For 7 point defects in crystals that contain oxygen, the maximum shift of a host atom, defect formation energy and outward shift of the neighbours were calculated with MACE-MPA-0, using MACE, and are listed in the table.

<table>
<tr><th>crystal</th><th>crystal structure</th><th>defect</th><th>max. shift of a host atom (Å)</th><th>defect formation energy (eV)</th><th>mean outward shift of neighbours (Å)</th></tr>
<tr><td>GaInO3</td><td>P6_3/mmc</td><td>Ga-on-In antisite, cell of 30 atoms</td><td>0.1</td><td>-0.21</td><td>-0.132</td></tr>
<tr><td>Ba2TiTaO6</td><td>P4/mmm</td><td>Ba vacancy, cell of 29 atoms</td><td>0.3</td><td>2.22</td><td>0.029</td></tr>
<tr><td>Y2TeO2</td><td>I4/mmm</td><td>Te vacancy, cell of 24 atoms</td><td>0.4</td><td>2.39</td><td>-0.055</td></tr>
<tr><td>Ba3HfPb2O9</td><td>P4/mmm</td><td>Pb vacancy, cell of 29 atoms</td><td>0.2</td><td>7.24</td><td>0.065</td></tr>
<tr><td>SrCaCu2O4</td><td>P4/mmm</td><td>Ca vacancy, cell of 31 atoms</td><td>0.1</td><td>7.04</td><td>0.150</td></tr>
<tr><td>MgGa2O4</td><td>Imma</td><td>Ga vacancy (4-fold site), cell of 27 atoms</td><td>0.3</td><td>9.33</td><td>0.219</td></tr>
<tr><td>TiO2</td><td>C2/m</td><td>O vacancy (site 4 of 4), cell of 35 atoms</td><td>0.2</td><td>0.36</td><td>0.120</td></tr>
</table>

On the whole, the outward shift of the neighbours and the defect formation energy rise together: a larger outward shift of the neighbours mostly goes with a higher defect formation energy. The trend does not hold for the O vacancy in TiO2 and the Te vacancy in Y2TeO2. Although the O vacancy in TiO2 has a larger outward shift of the neighbours (0.120 Å versus -0.055 Å), its defect formation energy is lower, at 0.36 eV compared with 2.39 eV. Of all entries, the Ga-on-In antisite in GaInO3 shows the lowest defect formation energy, -0.21 eV, while the Ga vacancy in MgGa2O4 shows the highest, 9.33 eV.

The defects are neutral, and their energies are for atoms exchanged with the pure elements.